### Computed band gap, density and volume per atom of selected crystals that contain selenium

For 10 crystals that contain selenium, we calculated the band gap, density and volume per atom with WC, using SIESTA, and collect the results in the following table.

```
crystal	band gap (eV)	density (g/cm³)	volume per atom (Å³)
GeSb2Te2Se2 (I-4m2)	0.0	5.95	29.08
AlGaIn2Te3Se (Immm)	0.0	6.16	26.56
Mg2Zn2SeS3 (P3m1)	2.0	3.32	22.16
Al3GaTe3Se (Immm)	0.0	5.34	23.81
Mg3ZnSe4 (P3m1)	2.0	3.66	25.74
Cd4TeSe3 (Pmm2)	0.4	5.67	29.79
Sn2Sb2Se5 (Cm)	0.0	5.72	28.26
Sr2MgB2Se6 (C2/m)	1.1	4.32	24.28
W2MoSe9 (Cmmm)	0.0	5.06	32.13
Zn2SeS (P-4m2)	1.7	4.70	21.35
```

The density is highest for AlGaIn2Te3Se (6.16 g/cm³) and lowest for Mg2Zn2SeS3 (3.32 g/cm³). Looking down the table, one sees that the density mostly runs opposite to the band gap: crystals with a larger band gap usually have a lower density.

A comparison of Cd4TeSe3 with W2MoSe9 runs against this tendency: Cd4TeSe3 has a larger band gap (0.4 eV against 0.0 eV), and yet its density, 5.67 g/cm³, is higher than the 5.06 g/cm³ of W2MoSe9. The mean density is 3.77 g/cm³ for the 3 crystals that contain magnesium and 5.51 g/cm³ for all other entries.